# Formation energy, transverse speed of sound, elastic constant C44 and density across crystals of space group R3m that contain sulfur

What the table holds is the formation energy, transverse speed of sound, elastic constant C44 and density of 7 crystals of space group R3m that contain sulfur, and every value comes from a PET-OMat-S calculation run in UPET 0.3.1.

\begin{tabular}{lrrrr}
\hline
crystal & formation energy (eV/atom) & transverse speed of sound (km/s) & C44 (GPa) & density (g/cm³) \\
\hline
MgHg4SeS4 & -0.3836 & 1.596 & 14.2 & 6.4 \\
Mg3ZnSe3S & -1.1397 & 2.367 & 16.7 & 3.4 \\
Cd5Se4S & -0.6245 & 1.732 & 13.4 & 5.2 \\
Mg2Zn5CdS8 & -0.9305 & 2.706 & 22.0 & 3.6 \\
NbGaCS & -0.1908 & 3.115 & 29.9 & 6.1 \\
MgCd4SeS4 & -0.7879 & 1.995 & 15.0 & 4.3 \\
Zn2Hg6Te6SeS & -0.2349 & 1.419 & 10.8 & 7.0 \\
\hline
\end{tabular}

If we look down the elastic constant C44 column, NbGaCS has the highest elastic constant C44, 29.9 GPa, while Zn2Hg6Te6SeS has the lowest elastic constant C44, 10.8 GPa. Broadly, crystals with a higher transverse speed of sound also have a higher elastic constant C44, though not every pair follows this. Take Cd5Se4S and MgHg4SeS4, though. The transverse speed of sound of Cd5Se4S is higher, 1.732 km/s to 1.596 km/s, but its elastic constant C44, at 13.4 GPa, is lower than the 14.2 GPa of MgHg4SeS4.